Calculated elastic constant C44, volume per atom and Debye temperature of crystals that contain tin

For 11 crystals that contain tin, we calculated elastic constant C44, volume per atom and Debye temperature with PBE+D3(BJ), using CP2K 2026.2. The results are given in the following table. Unlike the other columns, the mean atomic mass is taken from the formula and not from the calculations.

| crystal | structure | C44 (GPa) | mean atomic mass (u) | volume per atom (Å³) | elastic Debye temperature (K) |
|---|---|---|---|---|---|
| MgSnO3 | R-3 | 69.27 | 38.20 | 11.7 | 548.4 |
| ZnSnO3 | R32 | 49.17 | 46.42 | 11.8 | 419.4 |
| SrSnO3 | cubic perovskite | 84.92 | 50.87 | 13.9 | 529.6 |
| RbKSn2O3 | R-3m | 9.22 | 58.57 | 22.7 | 245.2 |
| Sn3N4 | P6_3/m | 36.82 | 58.88 | 16.9 | 291.8 |
| BaSnO3 | cubic perovskite | 95.39 | 60.81 | 14.7 | 491.2 |
| GeSn4C3 | P-43m | 74.11 | 72.94 | 19.3 | 377.6 |
| GeSn2C | P-4m2 | 51.22 | 80.52 | 22.3 | 304.5 |
| SnSe2 | Fd-3m | 28.41 | 92.22 | 27.0 | 217.3 |
| MgAuSn | half-Heusler | 22.01 | 113.33 | 22.5 | 197.1 |
| AuSn | NiAs type | 29.70 | 157.84 | 23.1 | 164.8 |

There is a general tendency for the Debye temperature to be lower in crystals whose volume per atom is larger. Not every pair follows the rule. For SrSnO3 the volume per atom is 13.9 Å³ and for ZnSnO3 it is 11.8 Å³, yet the Debye temperature of SrSnO3 (529.6 K) is higher than that of ZnSnO3 (419.4 K).

Of all entries, AuSn shows the lowest Debye temperature, 164.8 K, and MgSnO3 the highest, 548.4 K. Averaged over the 5 crystals that contain oxygen, the Debye temperature is 446.8 K. For the remaining crystals the average is 258.9 K.